For 7 films that contain palladium, the table gives work function and maximum atomic spin moment. The values come from LDA calculations that I run in SIESTA 5.4.2. For the structures, I rely on relaxations done with PBE before the present calculations.

| crystal | crystal structure | film | work function (eV) | max. spin moment of an atom (μB) |
|---|---|---|---|---|
| MnZnPd4(010) | P2_1/m | 8.3 Å | 4.75 | 4.3 |
| FePd(11-20) | R-3m | 9.5 Å | 4.45 | 3.1 |
| Fe2CoPd(110) | P4/mmm | 7.8 Å | 4.76 | 3.0 |
| Fe6CoPd(010) | – | 8 Å, Pd at the surface | 4.98 | 2.8 |
| CoPd(11-20) | R-3m | 6.7 Å | 4.66 | 2.0 |
| Co2Pd(11-20) | CdI2 type | 3.9 Å | 4.58 | 2.0 |
| Ni2Pd(101) | I4/mmm | 5.2 Å | 4.79 | 0.8 |

Fe6CoPd(010) has the largest work function in the table, 4.98 eV, and FePd(11-20) the smallest, 4.45 eV. Between the maximum atomic spin moment and the work function, this table shows no clear relation.